The 6 point defects in crystals that contain sulfur in the table below are compared by their density of states near the Fermi level, maximum shift of a host atom, outward shift of the neighbours and defect formation energy, which were computed with SIESTA at the LDA level.

| crystal | crystal structure | defect | DOS within 0.4 eV of the Fermi level (states/eV per atom) | max. shift of a host atom (Å) | mean outward shift of neighbours (Å) | defect formation energy (eV) |
|---|---|---|---|---|---|---|
| TaSnS4 | P2/m | Ta vacancy, cell of 23 atoms | 0.310 | 0.8 | 0.219 | 4.9 |
| TiMoS4 | P-6m2 | S vacancy (next to 3 Ti), cell of 23 atoms | 0.276 | 0.5 | 0.206 | 2.2 |
| Sn2TeSeS2 | P3m1 | Se vacancy, cell of 23 atoms | 0.341 | 0.5 | -0.003 | 1.5 |
| VCrS4 | P-6m2 | S vacancy (next to 3 V), cell of 23 atoms | 0.279 | 0.4 | 0.157 | 2.3 |
| VMoS4 | P-6m2 | V vacancy, cell of 23 atoms | 0.293 | 0.1 | 0.066 | 5.4 |
| TaWS4 | – | W-on-Ta antisite, sheet, cell of 36 atoms | 0.358 | 0.0 | -0.031 | 0.6 |

Of all the crystals in the table, the Ta vacancy in TaSnS4 has the largest outward shift of the neighbours at 0.219 Å, while the W-on-Ta antisite in TaWS4 has the smallest outward shift of the neighbours at -0.031 Å. Crystals with a larger outward shift of the neighbours tend to have a larger maximum shift of a host atom as well, although this is a general tendency and not a strict rule. An example that breaks the trend is the S vacancy in VCrS4, whose outward shift of the neighbours of 0.157 Å is larger than the -0.003 Å of the Se vacancy in Sn2TeSeS2, but whose maximum shift of a host atom of 0.4 Å is smaller than the 0.5 Å of the Se vacancy in Sn2TeSeS2. It is assumed that the defects are neutral, and the energies correspond to exchanging atoms with the pure elements.